Calculated distance to the site's neighbours, change in volume per atom and maximum atomic spin moment for tin-doped crystals that contain antimony

The table below gives the distance to the site's neighbours, change in volume per atom and maximum atomic spin moment of 6 tin-doped crystals that contain antimony, calculated with PBEsol in the unnamed plane-wave code.

| crystal | crystal structure | defect | mean distance to neighbours (Å) | change in volume (%) | max. spin moment of an atom (μB) |
|---|---|---|---|---|---|
| MnCuSb | half-Heusler | Sn-doped, cell of 24 atoms | 2.592 | −0.166 | 3.8 |
| MnNi2Sb | Heusler | Sn-doped, cell of 32 atoms | 2.614 | −0.108 | 3.4 |
| SrCaSb | I4/mmm | Sn-doped, cell of 30 atoms | 3.355 | −0.045 | 0.0 |
| FeSb3 | Im-3 | Sn-doped, cell of 32 atoms | 2.474 | 0.221 | 0.9 |
| PbSb2S3O3 | Cm | Sn-doped, cell of 27 atoms | 2.091 | 0.308 | 0.3 |
| K5CuSb2 | R-3m | Sn-doped, +1.2% biaxial strain in the (0001) plane, cell of 32 atoms | 2.486 | 0.525 | 0.1 |

The change in volume per atom is largest for Sn-doped K5CuSb2 and smallest for Sn-doped MnCuSb, with values of 0.525 % and −0.166 %. Crystals with a larger change in volume per atom tend to have a smaller maximum atomic spin moment. One exception is Sn-doped PbSb2S3O3. Its change in volume per atom of 0.308 % is larger than the −0.045 % of Sn-doped SrCaSb, but its maximum atomic spin moment, 0.3 μB, is larger than that of Sn-doped SrCaSb, 0.0 μB.